Calculations with PBE in GPAW gave the band gaps of 9 crystals of three elements, which are collected in the table below. Before these calculations, the structures had been relaxed using LDA. The column of mean atomic mass followed from the formula alone and was not part of the calculated results.

```
crystal,band gap (eV),mean atomic mass (u)
ScInN2 (Cm),1.5,47
Pt2SiGe (Pmc2_1),0.0,123
Cu3Pd3Sb2 (Pmm2),0.0,94
SnAs2O7 (P2_1/c),2.0,38
GaInTe2 (R-3m),0.0,110
Zn2SeS (P-4m2),1.8,60
Co2PtSi6 (P-3m1),0.0,53
Rb2Cr2O7 (C2/c),2.7,35
TiBr2O (P4/mmm),0.6,56
```

For the 3 crystals in the table that contain oxygen, the band gap averaged 1.8 eV. The remaining crystals averaged 0.6 eV. The table showed a tendency for the band gap to be smaller in crystals where the mean atomic mass was higher. One exception was Zn2SeS, whose mean atomic mass of 60 u was higher than the 53 u of Co2PtSi6, while its band gap, 1.8 eV, was larger than that of Co2PtSi6, 0.0 eV.